Here we have 11 crystals that contain copper. Their elastic constant C11, elastic constant C44 and density were computed with SevenNet-0, using SevenNet 0.13.0.

| crystal | structure | C11 (GPa) | C44 (GPa) | density (g/cm³) |
|---|---|---|---|---|
| Fe2Co3Cu3 | P4mm | 205.91 | 82 | 8.71 |
| CuPt2Mo2 | I4mm | 309.11 | 75 | 14.50 |
| CoNiCu2 | I-4m2 | 212.82 | 63 | 8.92 |
| NiCu2Pt | P3m1 | 260.76 | 46 | 12.34 |
| Ti2CoCu | P4/mmm | 124.10 | 40 | 6.63 |
| SrLaCu10 | P6/mmm | 118.21 | 34 | 7.51 |
| AlCuAgRh | F-43m | 136.32 | 26 | 8.62 |
| TiCu2Au | F-43m | 121.87 | 24 | 10.55 |
| Co2CuAg | R3m | 238.97 | 22 | 9.26 |
| Cu2AgSn | F-43m | 78.45 | 4 | 9.01 |
| ScCuSe2 | R-3m | 62.08 | 1 | 4.31 |

Of all entries, CuPt2Mo2 has the highest density, at 14.50 g/cm³, and ScCuSe2 the lowest, at 4.31 g/cm³. There is a clear tendency in the table for a higher elastic constant C11 to come with a higher density. The tendency does not hold for Fe2Co3Cu3 and TiCu2Au. The elastic constant C11 is 205.91 GPa for Fe2Co3Cu3 and 121.87 GPa for TiCu2Au, while the density is 8.71 g/cm³ and 10.55 g/cm³ respectively, so the density of Fe2Co3Cu3 is lower. A further counterexample: Ti2CoCu has a higher elastic constant C11 than Cu2AgSn, 124.10 GPa compared with 78.45 GPa, and still its density (6.63 g/cm³) is lower than that of Cu2AgSn (9.01 g/cm³).